Crystals that contain gold and their minimum optical phonon frequency, density of states near the Fermi level and maximum zone-centre phonon frequency without LO shift

The table below lists minimum optical phonon frequency, density of states near the Fermi level and maximum zone-centre phonon frequency without LO shift for 11 crystals that contain gold, all calculated with r2SCAN in VASP.

| crystal | structure | min. optical phonon at Γ (cm⁻¹) | DOS within 0.2 eV of the Fermi level (states/eV per atom) | max. phonon at Γ, no LO shift (cm⁻¹) |
|---|---|---|---|---|
| Th2Au | I4/mcm | 40.8 | 1.15 | 117.36 |
| LaAu | Cmcm | 59.5 | 0.67 | 120.60 |
| Au3Sn | I4/mmm | 63.0 | 0.23 | 116.53 |
| InAu2 | I4/mmm | 73.0 | 0.31 | 148.60 |
| Au3Sn | Fm-3m | 73.4 | 0.20 | 96.33 |
| AuSb2 | fluorite | 74.0 | 0.34 | 95.46 |
| CdAu3 | Fm-3m | 76.5 | 0.26 | 126.60 |
| GaAu2 | I4/mmm | 77.7 | 0.29 | 127.68 |
| AlAu2 | I4/mmm | 86.3 | 0.22 | 194.47 |
| MnAu2 | I4/mmm | 101.0 | 0.32 | 177.06 |
| TiAu2 | I4/mmm | 116.0 | 0.46 | 222.22 |

The minimum optical phonon frequency and the maximum zone-centre phonon frequency without LO shift mostly rise together in this table. Against the trend, AuSb2 combines a higher minimum optical phonon frequency than LaAu (74.0 cm⁻¹ versus 59.5 cm⁻¹) with a lower maximum zone-centre phonon frequency without LO shift (95.46 cm⁻¹ versus 120.60 cm⁻¹). InAu2 and AuSb2 have nearly the same minimum optical phonon frequency, 73.0 cm⁻¹ and 74.0 cm⁻¹, but clearly different maximum zone-centre phonon frequencies without LO shift, 148.60 cm⁻¹ and 95.46 cm⁻¹. Replacing one element by the next in its group lowers the minimum optical phonon frequency at each step: AlAu2 86.3 cm⁻¹, GaAu2 77.7 cm⁻¹, InAu2 73.0 cm⁻¹.